So far, 7 crystals that contain ruthenium have been calculated with revPBE in the unnamed code, and their volume per atom and density of states near the Fermi level are listed in the table.

```
crystal              volume per atom (Å³)  DOS within 0.2 eV of the Fermi level (states/eV per atom)
NiRu (P4/mmm)                       12.57                                                        1.4
NbRuMo (P3m1)                       16.06                                                        1.3
Sc2Fe3Ru3C2 (P-4m2)                 12.69                                                        0.9
RuSi2 (fluorite)                    15.40                                                        0.8
Sc2Ni3Ru3C2 (P-4m2)                 12.79                                                        0.7
Sc2Pd3Ru3C2 (P-4m2)                 14.25                                                        0.6
Sc2Cu3Ru3C2 (P-4m2)                 13.35                                                        0.3
```

Here, density of states near the Fermi level seems unrelated to volume per atom. For density of states near the Fermi level, the range runs from 0.3 states/eV per atom for Sc2Cu3Ru3C2 up to 1.4 states/eV per atom for NiRu.

Some of these crystals exist only on paper, and calculations like these do not tell whether all of them can be made.